## Computed density and volume per atom for crystals that contain magnesium

We used VASP 6.6.1 with PBE to calculate the density and volume per atom of 13 crystals that contain magnesium. The table shows the values. Mean atomic masses are taken from the formulas, not from the calculations.

| crystal | density (g/cm³) | volume per atom (Å³) | mean atomic mass (u) |
|---|---|---|---|
| K2MgGaC6N6 (Fm-3m) | 1.673 | 20.4 | 20.52 |
| Mg2BeS3 (P-4m2) | 1.917 | 22.2 | 25.63 |
| MgS (Cc) | 2.029 | 23.1 | 28.18 |
| MgS (P6_3mc) | 2.030 | 23.1 | 28.18 |
| MgBe3Ge (P6/mmm) | 2.086 | 19.7 | 24.79 |
| Mg5Se2 (R-3m) | 2.768 | 23.9 | 39.92 |
| MgSiC2 (R-3m) | 3.153 | 10.1 | 19.10 |
| MgSe (WC type) | 3.930 | 21.8 | 51.64 |
| MgCd3S4 (P-43m) | 4.021 | 25.3 | 61.22 |
| Mg3Te2O (P4mm) | 4.059 | 23.5 | 57.35 |
| Mg5ZnBe4Te8Se2 (P1) | 4.245 | 27.4 | 70.08 |
| CaMg2Bi2 (P-3m1) | 5.483 | 30.7 | 101.33 |
| MgReSe3 (cubic perovskite) | 6.125 | 24.3 | 89.49 |

In general, a larger volume per atom goes with a higher mean atomic mass, with some exceptions. MgS (Cc) and MgSe go against this tendency. The volume per atom of MgS (Cc) is larger (23.1 Å³ against 21.8 Å³), yet its mean atomic mass is lower (28.18 u against 51.64 u).

CaMg2Bi2 has the largest volume per atom, at 30.7 Å³, and MgSiC2 the smallest, at 10.1 Å³. Although Mg5Se2 and MgReSe3 have similar volumes per atom, 23.9 Å³ and 24.3 Å³, their mean atomic masses of 39.92 u and 89.49 u are clearly different.